# Computed Fermi velocity and density across crystals that contain gold

Here are 11 crystals that contain gold with their Fermi velocity and density. Every value was computed with PBEsol, and the runs were done in Quantum ESPRESSO.

| crystal | mean Fermi velocity (×10⁵ m/s) | density (g/cm³) |
|---|---|---|
| GaAuRe2 (P4/mmm) | 4.75 | 18.0 |
| LaAu2 (P6/mmm) | 4.67 | 12.8 |
| LiAu2 (CdI2 type) | 11.96 | 14.1 |
| AuSe (C2/m) | 5.26 | 10.4 |
| InNi2Au (F-43m) | 5.47 | 12.3 |
| BeAu2 (I4/mmm) | 11.09 | 16.0 |
| AuF (rock salt) | 2.64 | 12.0 |
| AgAuRh2 (P2/m) | 3.20 | 14.1 |
| Ni2AgAu (P2/m) | 2.76 | 12.7 |
| AlAu2Sn (P-6m2) | 10.78 | 11.1 |
| Ga3Au (I4/mmm) | 12.57 | 9.8 |

At the top of the range, the density of GaAuRe2 is highest, at 18.0 g/cm³. At the bottom sits Ga3Au, with 9.8 g/cm³. There is no clear link between the Fermi velocity and the density in these results. GaAuRe2 and LaAu2 have nearly the same Fermi velocity (4.75 ×10⁵ m/s and 4.67 ×10⁵ m/s), but their values of density differ clearly: 18.0 g/cm³ against 12.8 g/cm³.